Computed density of states near the Fermi level and formation energy, crystals of two elements

Quantum ESPRESSO 7.5 was used with vdW-DF3-opt1 to calculate the density of states near the Fermi level and formation energy of the 8 crystals of two elements tabulated below. The column giving mean atomic mass is obtained from each formula and is not an outcome of the calculations.

```
crystal,DOS within 0.2 eV of the Fermi level (states/eV per atom),mean atomic mass (u),formation energy (eV/atom)
InCu5 (P-62m),0.302,72.09,0.0256
TaPd (CsCl type),1.272,143.69,-0.0223
HgSe (P6_3/mmc),0.448,139.78,-0.0358
InAg5 (P-62m),0.280,109.03,-0.0409
HgSe (rock salt),0.536,139.78,-0.0847
AlCu7 (Fm-3m),0.262,58.98,-0.0931
Ta5Mo3 (P4/mmm),0.861,149.07,-0.1654
InPd5 (P-62m),0.804,107.82,-0.3107
```

TaPd has the highest density of states near the Fermi level of all entries, at 1.272 states/eV per atom. At the other end is AlCu7, with 0.262 states/eV per atom. Crystals with a higher density of states near the Fermi level generally also have a higher mean atomic mass, although the pattern is not without exceptions. The trend does not hold for InPd5 and HgSe (P6_3/mmc). Although InPd5 has the higher density of states near the Fermi level of the two (0.804 states/eV per atom versus 0.448 states/eV per atom), its mean atomic mass of 107.82 u is lower than that of HgSe (P6_3/mmc) (139.78 u).